We calculated the degree of spin polarisation near the Fermi level, maximum atomic spin moment and mean nearest-neighbour distance of 10 crystals of three elements using PBEsol as implemented in VASP. The table below collects the values.

```
crystal            degree of spin polarisation (%)  max. spin moment of an atom (μB)  mean nearest-neighbour distance (Å)
Co3MoGe4 (R3)                                 9.12                               0.1                               2.3795
V3Mn3Sn2 (Amm2)                              23.21                               1.4                               2.4302
Co2RhIr (P2/m)                               42.15                               1.8                               2.4535
Ni5Pd2Pt (Cmmm)                              71.64                               0.7                               2.5394
Co3Pd3Sb2 (P4mm)                             35.51                               1.0                               2.6199
FeCoPd2 (P2/m)                               70.84                               2.9                               2.6222
Li2FeTe2 (P-4m2)                             85.08                               3.2                               2.6790
VCr2Te4 (C2/m)                               28.85                               2.9                               2.6852
HoIr2Sn2 (I4/mmm)                            75.40                               3.4                               2.7385
CrAgTe2 (P-3m1)                              60.85                               3.1                               2.8013
```

Where the mean nearest-neighbour distance was larger, the maximum atomic spin moment was usually larger too. One exception was Ni5Pd2Pt compared with V3Mn3Sn2. Its mean nearest-neighbour distance was larger, at 2.5394 Å versus 2.4302 Å, but its maximum atomic spin moment, at 0.7 μB, was smaller than the 1.4 μB of V3Mn3Sn2. The mean nearest-neighbour distance hardly separated Co3Pd3Sb2 from FeCoPd2 (2.6199 Å against 2.6222 Å). The maximum atomic spin moment did, at 1.0 μB against 2.9 μB. No crystal in the table exceeded the mean nearest-neighbour distance of CrAgTe2, which came to 2.8013 Å, and none fell below the 2.3795 Å of Co3MoGe4.